Table of surface energy, band gap, electron affinity and ionisation energy for films with (100) faces

This table holds calculated values, not measured ones: the surface energy, band gap, electron affinity and ionisation energy of 10 films with (100) faces, obtained with LDA in GPAW 26.7.0.

```json
[
  {"crystal": "HfO2(100)", "crystal structure": "P4_2/nmc", "film": "5.3 Å", "surface energy (J/m²)": 2.1, "band gap (eV)": 2.45, "electron affinity (eV)": 2.355, "ionisation energy (eV)": 4.8},
  {"crystal": "Li2Bi2Se3S(100)", "crystal structure": "Imm2", "film": "5.6 Å", "surface energy (J/m²)": 0.3, "band gap (eV)": 0.89, "electron affinity (eV)": 4.188, "ionisation energy (eV)": 5.1},
  {"crystal": "Al2InAs3(100)", "crystal structure": "I-4m2", "film": "6.1 Å", "surface energy (J/m²)": 0.9, "band gap (eV)": 0.18, "electron affinity (eV)": 5.125, "ionisation energy (eV)": 5.3},
  {"crystal": "LiAgS(100)", "crystal structure": "Cmcm", "film": "9.0 Å", "surface energy (J/m²)": 0.4, "band gap (eV)": 2.04, "electron affinity (eV)": 3.365, "ionisation energy (eV)": 5.4},
  {"crystal": "Al3As2P(100)", "crystal structure": "I-4m2", "film": "9.9 Å", "surface energy (J/m²)": 1.0, "band gap (eV)": 0.74, "electron affinity (eV)": 4.843, "ionisation energy (eV)": 5.6},
  {"crystal": "Zn3SeS2(100)", "crystal structure": "Imm2", "film": "3.8 Å", "surface energy (J/m²)": 0.5, "band gap (eV)": 2.63, "electron affinity (eV)": 3.463, "ionisation energy (eV)": 6.1},
  {"crystal": "CsPbBr3(100)", "crystal structure": "I4/mcm", "film": "7.9 Å", "surface energy (J/m²)": 0.2, "band gap (eV)": 2.46, "electron affinity (eV)": 3.705, "ionisation energy (eV)": 6.2},
  {"crystal": "Ga2S3(100)", "crystal structure": "Imm2", "film": "7.3 Å", "surface energy (J/m²)": 0.6, "band gap (eV)": 2.20, "electron affinity (eV)": 4.324, "ionisation energy (eV)": 6.5},
  {"crystal": "ZrO2(100)", "crystal structure": "Pca2_1", "film": "7.8 Å", "surface energy (J/m²)": 1.6, "band gap (eV)": 3.50, "electron affinity (eV)": 4.154, "ionisation energy (eV)": 7.7},
  {"crystal": "CO2(100)", "crystal structure": "P4_12_12", "film": "9.9 Å", "surface energy (J/m²)": 0.5, "band gap (eV)": 4.35, "electron affinity (eV)": 4.082, "ionisation energy (eV)": 8.4}
]
```

The ionisation energy ranges from 4.8 eV for HfO2(100) to 8.4 eV for CO2(100). A larger band gap usually goes with a higher ionisation energy here. Compare HfO2(100) with Al3As2P(100). Although HfO2(100) has the larger band gap, 2.45 eV against 0.74 eV, its ionisation energy of 4.8 eV is lower than that of Al3As2P(100), 5.6 eV. Of the crystals in the table, 3 contain oxygen. Their mean ionisation energy is 7.0 eV, while the others average 5.7 eV.